Calculated mean nearest-neighbour distance and formation energy of crystals that contain oxygen

The following table contains calculated mean nearest-neighbour distance and formation energy for 13 crystals that contain oxygen. The calculations used LDA as implemented in CP2K. The column of mean atomic mass depends only on the formula of each crystal, not on the calculations.

```
crystal,structure,mean nearest-neighbour distance (Å),mean atomic mass (u),formation energy (eV/atom)
MgZnO2,Cmmm,1.94,30.42,-2.1529
In2CdO4,spinel,2.18,58.01,-1.6462
Sn3PbO4,Amm2,2.19,78.42,-1.3614
NaBiO3,C2/m,2.16,55.99,-1.1902
Zr2GeO3,P-6m2,2.26,50.51,-2.3385
LaIn2BiO6,Pmn2_1,2.18,67.35,-2.1311
TiGe3O6,P4/mmm,2.00,36.18,-1.8345
CaSiSnO5,C2/c,1.78,33.36,-2.7733
CdGeO3,R-3,1.93,46.61,-1.6938
RbKGe2O3,R-3m,2.14,45.40,-1.6454
NaBiO3,R3c,2.13,55.99,-1.1868
Mg2TiSnO6,R3,1.95,31.12,-2.7321
MgZnO2,Pmn2_1,1.96,30.42,-2.1745
```

Zr2GeO3 has the largest mean nearest-neighbour distance in the table, 2.26 Å. The smallest value, 1.78 Å, belongs to CaSiSnO5. The table shows a tendency for the mean atomic mass to rise with the mean nearest-neighbour distance.

Although MgZnO2 (Pmn2_1) has a larger mean nearest-neighbour distance than CdGeO3 (1.96 Å and 1.93 Å), its mean atomic mass of 30.42 u is lower than the 46.61 u of CdGeO3. Although their mean nearest-neighbour distance is almost equal, 2.18 Å for In2CdO4 and 2.19 Å for Sn3PbO4, the two differ clearly in mean atomic mass: 58.01 u against 78.42 u.